The table below covers 7 crystals that contain zinc. Its columns give the band gap and volume per atom. None of these values was measured. They come from PBEsol calculations in VASP 6.6.1. A calculated crystal is not always a real one. Calculations of this kind do not show whether all of these can be made, and some exist only on paper.

| crystal | band gap (eV) | volume per atom (Å³) |
|---|---|---|
| MgSc4ZnO8 (F-43m) | 3.537 | 11.84 |
| Mg3Zn3Ga4N8 (C2) | 1.064 | 11.72 |
| Sc2ZnSnN4 (Pm) | 0.804 | 13.80 |
| CaZn2AsP (P3m1) | 0.595 | 19.46 |
| ScZn4 (I4/mmm) | 0.000 | 15.55 |
| SrZrZn4Sb4 (P2/m) | 0.000 | 24.18 |
| ZnCu2PbO4 (P-3m1) | 0.000 | 13.99 |

Of all crystals here, SrZrZn4Sb4 has the largest volume per atom: 24.18 Å³. Mg3Zn3Ga4N8 has the smallest volume per atom: 11.72 Å³. Compare the band gap with the volume per atom. On the whole, a larger band gap comes with a smaller volume per atom. CaZn2AsP and ZnCu2PbO4 break the pattern. CaZn2AsP has the larger band gap, at 0.595 eV against 0.000 eV. Its volume per atom, 19.46 Å³, is larger than the 13.99 Å³ of ZnCu2PbO4.